**Results for crystals that contain titanium: Drude plasma energy, phonon-limited resistivity at 300 K, product of resistivity and mean free path and Fermi velocity**

Below are 9 crystals that contain titanium with their Drude plasma energy, phonon-limited resistivity at 300 K, product of resistivity and mean free path and Fermi velocity. All values were calculated with PBEsol in the unnamed code.

| crystal | Drude plasma energy (eV) | resistivity from phonons at 300 K (μΩ cm) | resistivity × mean free path (×10⁻¹⁶ Ω m²) | mean Fermi velocity (×10⁵ m/s) |
|---|---|---|---|---|
| ZrTiN2 (R3m) | 4.2 | 26.62 | 13.2 | 4.4 |
| TiTaCN (R3m) | 6.8 | 14.61 | 8.2 | 6.8 |
| TiNbPtRu (P4mm) | 3.9 | 29.54 | 18.3 | 3.5 |
| HfTiCO (P4/mmm) | 6.5 | 19.23 | 8.1 | 6.3 |
| TiAlNi2 (Heusler) | 4.3 | 45.13 | 8.9 | 3.1 |
| TiAlCu (I4mm) | 3.8 | 23.05 | 12.4 | 3.0 |
| TiAl2Co (P4/mmm) | 4.4 | 16.24 | 9.8 | 3.1 |
| TiAlWMo (P4mm) | 3.2 | 27.11 | 16.9 | 2.9 |
| TiCoAg2 (P4mm) | 4.0 | 39.16 | 12.1 | 3.4 |

The Fermi velocity ranges from 2.9 ×10⁵ m/s for TiAlWMo up to 6.8 ×10⁵ m/s for TiTaCN. There is a general tendency for the Fermi velocity to be higher where the Drude plasma energy is higher. The trend breaks down for TiAlNi2 and TiNbPtRu. Although TiAlNi2 has the higher Drude plasma energy of the two (4.3 eV and 3.9 eV), its Fermi velocity is lower than that of TiNbPtRu (3.1 ×10⁵ m/s and 3.5 ×10⁵ m/s). Split the table into the 4 crystals that contain aluminium and the rest, and the mean Fermi velocity is 3.0 ×10⁵ m/s in the first group and 4.9 ×10⁵ m/s in the second.